**Distance to the site's neighbours, density of states near the Fermi level and change in volume per atom of point defects in crystals that contain rhodium, calculated**

Scope: 12 point defects in crystals that contain rhodium. Quantities: distance to the site's neighbours, density of states near the Fermi level and change in volume per atom. All were calculated with PBEsol in GPAW 26.7.0.

```
crystal   crystal structure                                            defect  mean distance to neighbours (Å)  DOS within 0.4 eV of the Fermi level (states/eV per atom)  change in volume (%)
LaRhSi3                I4mm                                          16.7% Ga                            2.642                                                      0.326                   1.8
Al3Rh            Cu3Au type                        Au-doped, cell of 32 atoms                            2.786                                                      0.353                   1.5
YRh2            cubic Laves                                          12.5% La                            3.158                                                      0.710                   0.9
Co7Rh3                 P3m1                                          14.3% Fe                            2.536                                                      1.279                   0.9
Ti2Rh                I4/mcm                                          12.5% Ag                            2.687                                                      1.519                   0.8
Rh2Ir             CdI2 type  25% Ag, −1.6% biaxial strain in the (0001) plane                            2.706                                                      1.314                   0.6
Rh3Ru7                P-6m2                                          16.7% Pt                            2.738                                                      0.999                   0.6
Co3Rh                 P-6m2                                            25% Pd                            2.580                                                      1.065                   0.3
LiAl2Rh             Heusler                        Ge-doped, cell of 32 atoms                            2.572                                                      0.364                   0.0
Rh4SbAs                R-3m                                             25% P                            2.417                                                      0.424                  -1.1
Cu4AgRh3               P3m1                                            25% Mn                            2.575                                                      0.849                  -1.4
Rh2Bi          antifluorite                        Al-doped, cell of 24 atoms                            2.509                                                      0.698                  -2.5
```

The density of states near the Fermi level of Ti2Rh with 12.5% Ag is the highest in the set (1.519 states/eV per atom). The density of states near the Fermi level of LaRhSi3 with 16.7% Ga is the lowest (0.326 states/eV per atom). Knowing the density of states near the Fermi level of a crystal in this table does not help predict its distance to the site's neighbours. Compare YRh2 with 12.5% La and Al-doped Rh2Bi. Density of states near the Fermi level: 0.710 states/eV per atom and 0.698 states/eV per atom, almost equal. Distance to the site's neighbours: 3.158 Å and 2.509 Å, clearly apart.